Listed: ionisation energy, band gap and electron affinity of 10 films with (11-20) faces, computed with PBE+D3 in GPAW. The geometries used here come from an earlier relaxation with PBEsol.

| crystal | crystal structure | film | ionisation energy (eV) | band gap (eV) | electron affinity (eV) |
|---|---|---|---|---|---|
| ZnS(11-20) | wurtzite | 5.7 Å | 6.25 | 2.89 | 3.4 |
| GaInP2(11-20) | P3m1 | 4.0 Å | 5.67 | 1.91 | 3.8 |
| AlP(11-20) | wurtzite | 11.6 Å | 5.66 | 1.87 | 3.8 |
| AlGa2P3(11-20) | P3m1 | 3.9 Å | 5.63 | 2.03 | 3.6 |
| Zn2TeSe(11-20) | P3m1 | 8.3 Å | 5.50 | 1.99 | 3.5 |
| Mg2AsCl(11-20) | R3m | 4.4 Å | 5.44 | 1.81 | 3.6 |
| GaIn2P3(11-20) | P3m1 | 6.1 Å | 5.22 | 0.60 | 4.6 |
| Cd2AsCl(11-20) | P3m1 | 8.8 Å | 5.11 | 0.73 | 4.4 |
| SiC(11-20) | wurtzite | 9.2 Å, H-capped | 5.10 | 2.83 | 2.3 |
| SnGeSiC(11-20) | P3m1 | 3.7 Å | 4.70 | 0.76 | 3.9 |

The electron affinity ranges from 2.3 eV for SiC(11-20) to 4.6 eV for GaIn2P3(11-20). Where the electron affinity is larger, the band gap is usually smaller. Against this trend, the band gap of GaInP2(11-20) (1.91 eV) is larger than that of Mg2AsCl(11-20) (1.81 eV), even though the electron affinity of GaInP2(11-20) (3.8 eV) is larger than that of Mg2AsCl(11-20) (3.6 eV).